A table of surface energy and mean nearest-neighbour distance for films with (11-20) faces

The table below lists the surface energy and mean nearest-neighbour distance of 16 films with (11-20) faces. All values were calculated with PET-MAD-S 1.6 using UPET 0.3.1.

```
crystal             crystal structure    film  surface energy (J/m²)  mean nearest-neighbour distance (Å)
TaMoC2(11-20)                   P-6m2   8.9 Å                   3.25                                 2.13
Sc2TaNbN4(11-20)                P-6m2   6.2 Å                   3.03                                 2.08
ScAlN2(11-20)                    R-3m   6.1 Å                   2.72                                 1.93
ZrNbN2(11-20)                   P-6m2   6.1 Å                   2.66                                 2.12
MgSiN2(11-20)                    R-3m   8.5 Å                   2.18                                 1.84
InCuO2(11-20)                     R3m   5.2 Å                   0.88                                 1.92
BaPdAs(11-20)                   P-6m2  10.8 Å                   0.84                                 2.74
Al2Ga3P5(11-20)                   R3m   3.9 Å                   0.75                                 2.29
In5As2P3(11-20)                   R3m   6.4 Å                   0.71                                 2.56
Al2Ga2InAs5(11-20)                R3m   8.1 Å                   0.68                                 2.45
RbLaS2(11-20)                    R-3m   8.5 Å                   0.67                                 2.89
Pb3Te2Se(11-20)                 P-3m1   6.8 Å                   0.53                                 3.00
Zn5Se2S3(11-20)                   R3m   7.6 Å                   0.45                                 2.31
Mg2TeS(11-20)                    P3m1   4.3 Å                   0.31                                 2.51
MgTe(11-20)                 NiAs type  12.5 Å                   0.31                                 2.87
Mg3HgTe3S(11-20)                 P3m1   4.5 Å                   0.25                                 2.60
```

Of all the crystals listed, Pb3Te2Se(11-20) has the largest mean nearest-neighbour distance, at 3.00 Å. The smallest mean nearest-neighbour distance belongs to MgSiN2(11-20), at 1.84 Å. The mean nearest-neighbour distance and the surface energy tend to move in opposite directions: where the mean nearest-neighbour distance is larger, the surface energy is mostly lower.

We should not read too much into this tendency. For BaPdAs(11-20) the mean nearest-neighbour distance is 2.74 Å and for Zn5Se2S3(11-20) it is 2.31 Å, so BaPdAs(11-20) has the larger mean nearest-neighbour distance. Its surface energy, however, is higher, at 0.84 J/m² against 0.45 J/m². Although ScAlN2(11-20) and InCuO2(11-20) differ little in mean nearest-neighbour distance (1.93 Å against 1.92 Å), their surface energies are clearly apart: 2.72 J/m² against 0.88 J/m².